Comparison of change in volume per atom and distance to the site's neighbours across point defects in crystals that contain niobium

The table below lists the change in volume per atom and distance to the site's neighbours of 13 point defects in crystals that contain niobium, as calculated with PBEsol in VASP.

| crystal | crystal structure | defect | change in volume (%) | mean distance to neighbours (Å) |
|---|---|---|---|---|
| LaYNb2O8 | C2 | Hf-doped, cell of 24 atoms | 0.45 | 2.003 |
| TiNbRu2 | P4/mmm | 12.5% Ag, +1% biaxial strain in the (001) plane | 0.16 | 2.777 |
| NbP | Fdd2 | 10% S, +0.75% biaxial strain in the (110) plane | −0.15 | 2.526 |
| TaNb3Al4O16 | Immm | Ge-doped, cell of 24 atoms | 0.47 | 1.914 |
| NbAlPb2O6 | P4/mmm | 8.33% F | 0.55 | 2.095 |
| TaNbCr4 | F-43m | Hf-doped, cell of 24 atoms | 0.77 | 2.894 |
| NbCo2 | R-3m | 6.25% Ni, +0.5% biaxial strain in the (111) plane | 0.12 | 2.364 |
| NbC | I4/mmm | B-doped, +1.6% biaxial strain in the (001) plane, cell of 32 atoms | 0.15 | 2.269 |
| Hf4NbN5 | R-3m | 25% Ta | −1.63 | 2.212 |
| TaNbAsP | Pc | 12.5% O | −2.13 | 2.442 |
| Li2TaNbO6 | R-3 | Ti-doped, cell of 40 atoms | −0.78 | 1.961 |
| Nb | bcc | V-doped, cell of 32 atoms | −0.74 | 2.788 |
| Nb3C2I | P-3m1 | 16.7% W | −1.92 | 2.119 |

The change in volume per atom and the distance to the site's neighbours appear to vary independently of each other in this set. The largest change in volume per atom in the table is found for Hf-doped TaNbCr4, at 0.77 %, and the smallest change in volume per atom for TaNbAsP with 12.5% O, at −2.13 %.